The table contains 8 crystals of space group Cm that contain chlorine together with their band gap, density and effective hole mass, which were calculated with PBE+D3(BJ) in VASP.

```json
[
  {"crystal": "MnZnAsCl", "band gap (eV)": 0.426, "density (g/cm³)": 4.1, "hole mass (mₑ)": 0.23},
  {"crystal": "ZnCdBr2Cl2", "band gap (eV)": 3.051, "density (g/cm³)": 4.5, "hole mass (mₑ)": 1.13},
  {"crystal": "CaMgBr2Cl2", "band gap (eV)": 4.479, "density (g/cm³)": 3.0, "hole mass (mₑ)": 1.28},
  {"crystal": "Be2Br3Cl", "band gap (eV)": 5.509, "density (g/cm³)": 3.2, "hole mass (mₑ)": 3.32},
  {"crystal": "ZrHf3N4Cl4", "band gap (eV)": 2.054, "density (g/cm³)": 6.7, "hole mass (mₑ)": 0.98},
  {"crystal": "MgPbBr2Cl2", "band gap (eV)": 3.117, "density (g/cm³)": 4.5, "hole mass (mₑ)": 1.07},
  {"crystal": "AlAgBr2Cl2", "band gap (eV)": 2.450, "density (g/cm³)": 4.1, "hole mass (mₑ)": 1.55},
  {"crystal": "MgCdBr2Cl2", "band gap (eV)": 3.332, "density (g/cm³)": 3.9, "hole mass (mₑ)": 1.14}
]
```

I found that a larger band gap usually went together with a lower density. ZnCdBr2Cl2 and MnZnAsCl went against this. With 3.051 eV, ZnCdBr2Cl2 had a larger band gap than MnZnAsCl, which had 0.426 eV. Even so, the density of ZnCdBr2Cl2, 4.5 g/cm³, was higher than that of MnZnAsCl, 4.1 g/cm³. The density ranged from 3.0 g/cm³ for CaMgBr2Cl2 to 6.7 g/cm³ for ZrHf3N4Cl4. Calculations like these said nothing about whether the crystals can all be made. Some of them have never been more than paper structures.